**Computed density and mean nearest-neighbour distance: crystals that contain oxygen**

The table lists density and mean nearest-neighbour distance for 10 crystals that contain oxygen, calculated with PET-OMat-S in UPET 0.3.1. The column of mean atomic mass needs no calculation, since the formula fixes it.

| crystal | structure | density (g/cm³) | mean nearest-neighbour distance (Å) | mean atomic mass (u) |
|---|---|---|---|---|
| Ru2SnPb3O9 | P4/mmm | 9.136 | 2.17 | 72 |
| PbZrO3 | I4/m | 6.339 | 2.04 | 69 |
| Sr2CuBr2O2 | I4/mmm | 4.773 | 2.51 | 62 |
| SnO2 | I4/mmm | 2.782 | 1.93 | 50 |
| La2TiCoO6 | Fm-3m | 6.584 | 2.11 | 48 |
| TiNbRu2O8 | Cmmm | 5.819 | 1.99 | 39 |
| Cr4CdCoO8 | F-43m | 5.239 | 2.03 | 36 |
| Mg3ZnSn2O8 | R-3m | 5.090 | 2.03 | 36 |
| ScAlGaInO6 | Cm | 4.975 | 1.93 | 35 |
| Ti3SiO8 | C2/m | 4.152 | 1.87 | 25 |

With 2.51 Å, Sr2CuBr2O2 tops the table in mean nearest-neighbour distance. At the bottom is Ti3SiO8, with 1.87 Å. Crystals whose mean nearest-neighbour distance is larger tend to have a higher mean atomic mass as well. Compared with SnO2, Cr4CdCoO8 has a larger mean nearest-neighbour distance (2.03 Å, 1.93 Å) and still a lower mean atomic mass (36 u, 50 u). Similar mean nearest-neighbour distance, different mean atomic mass: PbZrO3 has 2.04 Å and 69 u, Cr4CdCoO8 has 2.03 Å and 36 u. Some of these crystals exist only on paper, and calculations of this kind do not show which can be made.